The band gaps of crystals of space group I4/mcm that contain oxygen

Below you will find 6 crystals of space group I4/mcm that contain oxygen. Their band gaps were calculated with LDA (VWN), and FLEUR MaX-R8.1 was the program used. The structures used here were relaxed beforehand with a different method, PBE. Keep in mind that the mean atomic mass needs no calculation of this kind, since the formula already fixes it. Remember that band gaps from LDA (VWN) tend to be smaller than measured band gaps.

| crystal | band gap (eV) | mean atomic mass (u) |
|---|---|---|
| SrSnO3 | 1.5 | 50.9 |
| SrTiO3 | 1.8 | 36.7 |
| ScAlO3 | 2.7 | 24.0 |
| LaAlO3 | 3.5 | 42.8 |
| YAlO3 | 3.6 | 32.8 |
| LuAlO3 | 3.9 | 50.0 |

- Looking down the column, LuAlO3 has the largest band gap in the table (3.9 eV), while SrSnO3 has the smallest (1.5 eV).
- Comparing mean atomic mass and band gap in this table, no clear relation between the two appears.
- Here is a series in which only one element moves down its group: ScAlO3 2.7 eV, YAlO3 3.6 eV, LaAlO3 3.5 eV. The band gap neither rises nor falls all the way through.
- Two crystals, SrSnO3 and LuAlO3, have nearly equal mean atomic mass (50.9 u, 50.0 u). Their band gap, on the other hand, is clearly different: 1.5 eV compared with 3.9 eV.